**Calculated maximum atomic spin moment and defect formation energy of point defects in crystals that contain barium**

The maximum atomic spin moment and defect formation energy shown here for 19 point defects in crystals that contain barium are calculated values. The unnamed code was used, with PBE as the method.

```json
[
  {"crystal": "Ba2NaOsO6", "crystal structure": "Fm-3m", "defect": "H interstitial, cell of 31 atoms", "max. spin moment of an atom (μB)": 0.56, "defect formation energy (eV)": -0.4},
  {"crystal": "Ba4Ti2PtO10", "crystal structure": "Cmce", "defect": "Li interstitial, cell of 35 atoms", "max. spin moment of an atom (μB)": 0.45, "defect formation energy (eV)": 0.0},
  {"crystal": "BaEuSi4", "crystal structure": "P-3m1", "defect": "H interstitial, cell of 25 atoms", "max. spin moment of an atom (μB)": 6.66, "defect formation energy (eV)": 0.1},
  {"crystal": "Ba2CoH6O6", "crystal structure": "P2_1/c", "defect": "H vacancy (site 1 of 3), cell of 29 atoms", "max. spin moment of an atom (μB)": 2.45, "defect formation energy (eV)": 0.9},
  {"crystal": "Ba4FeNiO8", "crystal structure": "Pc", "defect": "O vacancy (site 8 of 8), cell of 27 atoms", "max. spin moment of an atom (μB)": 2.60, "defect formation energy (eV)": 1.4},
  {"crystal": "KBa4Sb3O", "crystal structure": "I4/mcm", "defect": "Ba interstitial, cell of 37 atoms", "max. spin moment of an atom (μB)": 0.07, "defect formation energy (eV)": 1.4},
  {"crystal": "BaS2", "crystal structure": "C2/c", "defect": "Ba vacancy, cell of 23 atoms", "max. spin moment of an atom (μB)": 0.10, "defect formation energy (eV)": 1.9},
  {"crystal": "Ba2YInTe5", "crystal structure": "Cmc2_1", "defect": "Te-on-In antisite, cell of 36 atoms", "max. spin moment of an atom (μB)": 0.27, "defect formation energy (eV)": 2.0},
  {"crystal": "Ba2MnO3", "crystal structure": "C2/c", "defect": "Ba vacancy (site 1 of 2), cell of 23 atoms", "max. spin moment of an atom (μB)": 3.50, "defect formation energy (eV)": 2.4},
  {"crystal": "BaSrHf2O6", "crystal structure": "Cmmm", "defect": "O interstitial, cell of 31 atoms", "max. spin moment of an atom (μB)": 1.08, "defect formation energy (eV)": 2.8},
  {"crystal": "BaSrRu2O6", "crystal structure": "Imm2", "defect": "O vacancy (site 1 of 3), cell of 29 atoms", "max. spin moment of an atom (μB)": 1.21, "defect formation energy (eV)": 3.3},
  {"crystal": "Ba2NbFeO6", "crystal structure": "Amm2", "defect": "O vacancy (next to 1 Nb), cell of 29 atoms", "max. spin moment of an atom (μB)": 3.35, "defect formation energy (eV)": 3.6},
  {"crystal": "Ba2NaCu2AgO4", "crystal structure": "P-1", "defect": "Ba vacancy, cell of 29 atoms", "max. spin moment of an atom (μB)": 0.24, "defect formation energy (eV)": 4.9},
  {"crystal": "BaSrIn2O5", "crystal structure": "Cc", "defect": "In vacancy (6-fold site), cell of 35 atoms", "max. spin moment of an atom (μB)": 0.36, "defect formation energy (eV)": 7.2},
  {"crystal": "BaBe3O4", "crystal structure": "P-62c", "defect": "Be vacancy (3-fold site), cell of 63 atoms", "max. spin moment of an atom (μB)": 0.38, "defect formation energy (eV)": 7.7},
  {"crystal": "Ba2CaMoO6", "crystal structure": "I4/m", "defect": "Ba vacancy, cell of 39 atoms", "max. spin moment of an atom (μB)": 0.14, "defect formation energy (eV)": 8.0},
  {"crystal": "BaTiO3", "crystal structure": "Cmm2", "defect": "Ti vacancy, +2.4% biaxial strain in the (110) plane, cell of 29 atoms", "max. spin moment of an atom (μB)": 0.46, "defect formation energy (eV)": 13.4},
  {"crystal": "Ba2TiPbO6", "crystal structure": "P4mm", "defect": "Ti vacancy, cell of 39 atoms", "max. spin moment of an atom (μB)": 0.86, "defect formation energy (eV)": 14.4},
  {"crystal": "Ba3Zr2O7", "crystal structure": "I4/mmm", "defect": "Zr vacancy, cell of 23 atoms", "max. spin moment of an atom (μB)": 0.74, "defect formation energy (eV)": 15.6}
]
```

No clear relation between defect formation energy and maximum atomic spin moment is seen in this table. In the defect energies, the defects are neutral and the atoms are exchanged with the pure elements.